For 10 crystals that contain neodymium, the formation energy and volume per atom listed in the table are results of calculations carried out with VASP at the PBE level. Unlike the other entries, the mean atomic mass is taken from the formula rather than from the calculations.

| crystal | structure | formation energy (eV/atom) | volume per atom (Å³) | mean atomic mass (u) |
|---|---|---|---|---|
| Nd9FeMo4 | P6_3/mmc | 0.26 | 26.22 | 124.13 |
| NdMn2Zn2Fe2 | Pmn2_1 | 0.08 | 16.21 | 70.94 |
| Nd2AlFe2 | Cmce | −0.05 | 20.79 | 85.43 |
| Nd2CdCo4Ge4 | Cmcm | −0.49 | 17.55 | 84.29 |
| Nd4Ga16Co3 | P4/mmm | −0.50 | 18.49 | 81.28 |
| Nd2NiB10 | Pbam | −0.53 | 10.19 | 35.02 |
| NdV3P3 | Pmc2_1 | −0.57 | 17.63 | 55.71 |
| Nd2Co12As3P4 | P-6 | −0.61 | 13.03 | 64.02 |
| Nd2Ni6As5 | I4/mmm | −0.65 | 16.13 | 78.10 |
| NdNi2P4 | Fddd | −0.71 | 16.45 | 55.07 |

On the whole, the mean atomic mass and the formation energy rise together: where the mean atomic mass is higher, the formation energy is usually higher too. A counterexample is provided by Nd2Ni6As5, whose mean atomic mass is higher than that of Nd2NiB10 (78.10 u against 35.02 u) while its formation energy is lower (−0.65 eV/atom against −0.53 eV/atom). The comparison of Nd2CdCo4Ge4 with NdMn2Zn2Fe2 also breaks the pattern: with 84.29 u against 70.94 u, Nd2CdCo4Ge4 has the higher mean atomic mass of the two, while its formation energy (−0.49 eV/atom) is lower than that of NdMn2Zn2Fe2 (0.08 eV/atom). NdNi2P4 has the lowest formation energy in the table, −0.71 eV/atom, whereas that of Nd9FeMo4, 0.26 eV/atom, is the highest. With almost matching mean atomic masses of 85.43 u and 84.29 u, Nd2AlFe2 and Nd2CdCo4Ge4 nonetheless differ distinctly in formation energy (−0.05 eV/atom versus −0.49 eV/atom).

PBE usually gives volumes slightly larger than measured ones, and hence densities that are slightly too low.